### Calculated mean nearest-neighbour distance and bulk modulus of crystals of space group P4/nmm

We ran PBEsol calculations in the unnamed plane-wave code for 21 crystals of space group P4/nmm. The table gives the resulting mean nearest-neighbour distance and bulk modulus for each of them.

```
crystal  mean nearest-neighbour distance (Å)  bulk modulus (GPa)
KAgTe                                   3.08                26.0
NaAgTe                                  2.98                32.9
NaCdSi                                  2.84                36.4
NaZnGe                                  2.73                37.6
BaCuTe2                                 2.79                40.9
LiAlGe                                  2.61                44.4
LaSnO                                   2.60                67.0
LaAgSb2                                 3.00                70.5
Gd2BiN                                  2.50                72.3
ThAsTe                                  3.08                84.8
AlAgSi                                  2.51                86.9
ThNCl                                   2.60                94.0
ThTeO                                   2.69               101.2
LaNiBP                                  2.22               115.4
NiAg2Sn                                 2.70               119.5
ZrTiSi                                  2.69               142.0
ZrPtGe2                                 2.69               143.5
HfSiS                                   2.58               146.7
ThSO                                    2.57               147.2
ThNi2P2                                 2.44               178.3
TaRuN                                   2.11               320.4
```

As a rule, though not without exceptions, a crystal with a higher bulk modulus in this table has a smaller mean nearest-neighbour distance. Not every crystal fits, though. ZrPtGe2 has a bulk modulus of 143.5 GPa against 72.3 GPa for Gd2BiN, but its mean nearest-neighbour distance, at 2.69 Å, is larger than the 2.50 Å of Gd2BiN.